Crystals that contain niobium: density and mean nearest-neighbour distance

For 9 crystals that contain niobium, we worked out the density and mean nearest-neighbour distance. The method was PET-OMAD-S, and the program was UPET. The table shows the values. The mean atomic mass is not a calculated result. It follows from the formula.

```
crystal     structure  mean atomic mass (u)  density (g/cm³)  mean nearest-neighbour distance (Å)
TaNb             R-3m                   137             12.5                                2.892
Nb7V             P2/m                    88              8.6                                2.749
TaNbMo2As8         Cm                    89              8.6                                2.562
NbMoSi          P-62m                    72              7.9                                2.551
KNbS3            Amm2                    46              3.3                                2.482
Hf2TaNbC4      I4/mmm                    85             12.2                                2.238
Nb2VN3          P-6m2                    46              7.8                                2.149
NbMo3N4          Cmmm                    55              9.1                                2.128
Zr3NbO8         P-4m2                    41              6.3                                2.057
```

Crystals with a larger mean nearest-neighbour distance mostly have a higher mean atomic mass as well. This is a trend, not a strict rule. An exception is KNbS3. Its mean nearest-neighbour distance is larger than that of NbMo3N4, at 2.482 Å against 2.128 Å. Its mean atomic mass is lower, though, at 46 u against 55 u. The mean nearest-neighbour distance is largest for TaNb, at 2.892 Å. It is smallest for Zr3NbO8, at 2.057 Å.